Table of elastic constant C44, maximum zone-centre phonon frequency without LO shift and longitudinal speed of sound for crystals of space group Fm-3m

For 6 crystals of space group Fm-3m, the elastic constant C44, maximum zone-centre phonon frequency without LO shift and longitudinal speed of sound were calculated with SevenNet-0+D3(BJ) in SevenNet and are given in the table.

```
crystal	C44 (GPa)	max. phonon at Γ, no LO shift (cm⁻¹)	longitudinal speed of sound (km/s)
NaScTi2O6	73.3	930.89	9.220
NaCeTi2O6	78.9	846.18	7.824
BaSrZr2O6	76.8	823.83	7.072
NaTi2BiO6	71.5	866.78	6.971
Ba2TiPbO6	74.7	681.06	5.487
K2PdF6	12.1	599.55	3.388
```

Among these crystals, the maximum zone-centre phonon frequency without LO shift is highest for NaScTi2O6 (930.89 cm⁻¹) and lowest for K2PdF6 (599.55 cm⁻¹). Crystals with a higher longitudinal speed of sound tend to have a higher maximum zone-centre phonon frequency without LO shift. An exception appears when NaCeTi2O6 is compared with NaTi2BiO6. With a longitudinal speed of sound of 7.824 km/s against 6.971 km/s, NaCeTi2O6 has the higher longitudinal speed of sound, while its maximum zone-centre phonon frequency without LO shift (846.18 cm⁻¹) is lower than that of NaTi2BiO6 (866.78 cm⁻¹). For the 3 crystals that contain sodium, the mean maximum zone-centre phonon frequency without LO shift is 881.28 cm⁻¹, against 701.48 cm⁻¹ for the rest.